The calculations covered 7 crystals that contain magnesium. They were done in VASP with r2SCAN+D3(BJ). The table records the formation energy, band gap, density and elastic constant C11 for each.

```
crystal     structure  formation energy (eV/atom)  band gap (eV)  density (g/cm³)  C11 (GPa)
MgBr2       CdI2 type                      −1.908           5.22             3.87      65.30
MgI2        CdI2 type                      −1.471           4.11             4.50      50.08
Mg3P2           P-3m1                      −0.798           1.59             2.36     132.04
Mg3Sb2          P-3m1                      −0.479           0.53             4.11      85.37
Mg2Si    antifluorite                      −0.205           0.42             2.05     133.47
MgO         rock salt                      −3.112           5.89             3.68     338.79
Mg2AsCl          P3m1                      −1.233           1.88             2.93      88.28
```

We saw a tendency in the table. Where the density was higher, the elastic constant C11 was mostly lower. MgO went against this. Its density was higher than that of Mg3P2 (3.68 g/cm³ against 2.36 g/cm³). Yet its elastic constant C11 was higher: 338.79 GPa against 132.04 GPa. MgO had the highest elastic constant C11 in the table, 338.79 GPa. MgI2 had the lowest, 50.08 GPa.